Computed values: work function and density of states near the Fermi level of films with (11-20) faces

Below are the work function and density of states near the Fermi level of 10 films with (11-20) faces. We calculated them with LDA, using SIESTA 5.4.2. Before these calculations, each crystal structure had been relaxed with PBE.

```
crystal	crystal structure	film	work function (eV)	DOS within 0.2 eV of the Fermi level (states/eV per atom)
CoPdSeO(11-20)	R3m	4.8 Å	5.17	1.2
CoNiPt2Si2(11-20)	R3m	7.7 Å	5.07	0.7
Pd2Ir2SiGe(11-20)	P3m1	6.2 Å	5.02	0.5
InAgAu3(11-20)	P3m1	6.9 Å	4.90	0.4
MnAlNi(11-20)	P6_3/mmc	4.1 Å	4.67	1.2
In3Ag5(11-20)	P-3m1	7.8 Å	4.21	0.3
Al7Cu(11-20)	R-3m	7.1 Å	3.97	0.4
NbSiC2(11-20)	P6_3mc	8.0 Å	3.89	0.4
TiWC(11-20)	P3m1	6.0 Å	3.48	0.9
Y2ClF(11-20)	R3m	3.7 Å	2.52	1.1
```

With 5.17 eV and 5.07 eV, CoPdSeO(11-20) and CoNiPt2Si2(11-20) are nearly level in work function. In density of states near the Fermi level they differ clearly: 1.2 states/eV per atom against 0.7 states/eV per atom. Knowing the work function of a crystal here does not help to guess its density of states near the Fermi level.